For 8 crystals that contain zinc, the band gaps were calculated with LDA. The calculations were performed with Quantum ESPRESSO, and the results are collected in the table. The structures used here were obtained from a previous relaxation with PBEsol. The mean atomic mass is not a calculated quantity. It follows directly from the chemical formula.

```
crystal    structure  band gap (eV)  mean atomic mass (u)
MgZnO2        P4/mmm          1.602                 30.42
Zn2SeS            Cm          1.458                 60.45
MgZn2O3         P3m1          1.196                 33.84
MgZnHgS3        P3m1          0.726                 64.41
Zn3Sb2         Pn-3m          0.000                 87.93
ZnPbS2          R-3m          0.000                 84.17
Y6ZnGaC2       Fm-3m          0.000                 69.26
Mn3Zn5Ag2     P4/mmm          0.000                 70.75
```

A mean band gap of 1.175 eV is obtained for the 3 crystals that contain magnesium, compared with 0.292 eV for the rest. In general, a higher mean atomic mass is accompanied by a smaller band gap. One deviation from the trend is found when Zn2SeS is compared with MgZn2O3: with a higher mean atomic mass (60.45 u against 33.84 u), Zn2SeS nevertheless has a band gap that is larger (1.458 eV against 1.196 eV).